## Band gaps of crystals that contain oxygen

Calculations with LDA in GPAW give the band gaps of 10 crystals that contain oxygen, collected in the table below. These values rest on structures that had already been relaxed with a different method, PBEsol. Mean atomic mass comes straight from the formula rather than from the calculations.

```
crystal     structure  band gap (eV)  mean atomic mass (u)
Bi2TeO2        I4/mmm            0.0                   116
MoTeO6         P4/mmm            0.0                    40
Ga2O3             R3m            1.9                    37
CdSeO4         Pmn2_1            2.0                    43
KTi2BiO6        I-42m            2.1                    44
Sr2HfTiO6        Amm2            2.6                    50
Ti3GeO8           R3m            3.5                    29
HfSi3O8          Fmm2            4.8                    33
YAl3O6             R3            5.0                    27
K2BaMgP2O8      P-3m1            5.4                    31
```

Where the band gap is larger, the mean atomic mass is mostly lower. The tendency has exceptions, among them Sr2HfTiO6 and MoTeO6. Although the band gap of Sr2HfTiO6 is larger, at 2.6 eV against 0.0 eV, its mean atomic mass is higher: 50 u against 40 u. KTi2BiO6 and Ga2O3 break the pattern too: KTi2BiO6 has the larger band gap of the two (2.1 eV against 1.9 eV), yet its mean atomic mass of 44 u is higher than the 37 u of Ga2O3.